**Crystals that contain lead: calculated density, formation energy and volume per atom**

The table lists the density, formation energy and volume per atom of 14 crystals that contain lead, as calculated at the PBEsol level with VASP.

```
crystal                    density (g/cm³)  formation energy (eV/atom)  volume per atom (Å³)
AlGaPbO4 (Cc)                        5.969                      −2.133                14.621
Mg3Pb3SeS5 (P3m1)                    5.888                      −0.942                21.945
CdPbO3 (R-3)                         8.704                      −1.032                14.027
SnPb3S4 (P4/mmm)                     7.156                      −0.521                25.194
CdSnPbTeSe2 (Cm)                     7.340                      −0.404                27.293
ZrNbPb2O6 (Pmm2)                     8.314                      −2.309                13.872
Sn3PbSe8 (Cmmm)                      5.869                      −0.073                28.176
ZrTiPb2Se6 (Cm)                      6.206                      −0.752                27.488
InPbO3 (cubic perovskite)            8.572                      −0.953                14.336
SrZrNbPbO6 (I-4)                     7.106                      −2.743                13.436
Hg4PbTe4Se (R3m)                     7.495                      −0.126                35.425
TaRuPb2O6 (P4/mmm)                  10.322                      −1.703                12.747
SiSn3Pb2 (P3m1)                      6.471                       0.218                34.157
Si2SnPbC2 (P3m1)                     6.516                       0.458                17.248
```

The volume per atom ranges from 12.747 Å³ for TaRuPb2O6 to 35.425 Å³ for Hg4PbTe4Se. Where the formation energy is higher, the volume per atom is mostly larger too. A departure from this tendency is seen for Si2SnPbC2 and ZrTiPb2Se6. Although the formation energy of Si2SnPbC2 (0.458 eV/atom) is higher than that of ZrTiPb2Se6 (−0.752 eV/atom), its volume per atom is smaller, at 17.248 Å³ against 27.488 Å³. For CdPbO3 relative to AlGaPbO4, too, the tendency is not observed. With −1.032 eV/atom against −2.133 eV/atom, the formation energy of CdPbO3 is higher, whereas its volume per atom of 14.027 Å³ is smaller than the value of 14.621 Å³ found for AlGaPbO4. When the crystals are divided according to whether they contain oxygen, mean volumes per atom of 13.840 Å³ (for the 6 that do) and 27.116 Å³ (for the others) are found.